Computed effective hole mass and effective electron mass for crystals that contain oxygen

For 9 crystals that contain oxygen, the effective hole mass and effective electron mass have been calculated with vdW-DF-cx, using SIESTA 5.4.2. The results are collected in the table below. Before the present calculations, PBEsol had been used to relax the crystal structures. The mean atomic mass is given by the composition and is therefore independent of the calculations reported here.

```
crystal   structure  hole mass (mₑ)  electron mass (mₑ)  mean atomic mass (u)
CO2        P4_12_12           1.422               0.917                 14.67
SiO2       P4_12_12           1.797               0.573                 20.03
SnC2O6           C2           2.086               0.695                 26.53
SiGeO4         C2/m           1.286               0.374                 27.45
Y2Mn2O7       Fd-3m           1.939               0.686                 36.33
La2Mn2O7      Fd-3m           2.154               1.146                 45.43
ZrWO5        Pmn2_1           2.626               0.660                 50.72
HfSnO4        P-4m2           1.742               0.283                 60.20
Hf3N2O3        Cmcm           0.913               0.869                 76.44
```

The values of effective electron mass and effective hole mass do not appear to be related in any systematic way here. Among all entries, the effective hole mass is largest for ZrWO5, with 2.626 mₑ, and smallest for Hf3N2O3, with 0.913 mₑ.